### The band gap and effective electron mass of crystals of four elements

With rVV10 in Quantum ESPRESSO 7.5, the band gap and effective electron mass were calculated for 7 crystals of four elements, and the table collects the results. Structural relaxation had been carried out separately, with PBEsol.

| crystal | structure | band gap (eV) | electron mass (mₑ) |
|---|---|---|---|
| LiBePS4 | I-4 | 2.658 | 1.284 |
| Ti2SiPbO8 | P3m1 | 1.602 | 0.783 |
| YScAl2N4 | P-42m | 1.805 | 0.417 |
| SiGeN2O | Cc | 3.707 | 0.412 |
| ScAl2GaN4 | P-42m | 2.972 | 0.301 |
| Y4ScInN6 | P-6m2 | 0.853 | 0.288 |
| ScAl2InN4 | P-42m | 2.310 | 0.269 |

The band gap ranges from 0.853 eV for Y4ScInN6 to 3.707 eV for SiGeN2O. No evident pattern links the effective electron mass to the band gap among these crystals. YScAl2N4 and SiGeN2O have nearly the same effective electron mass, 0.417 mₑ and 0.412 mₑ, but clearly different values of band gap, 1.805 eV and 3.707 eV.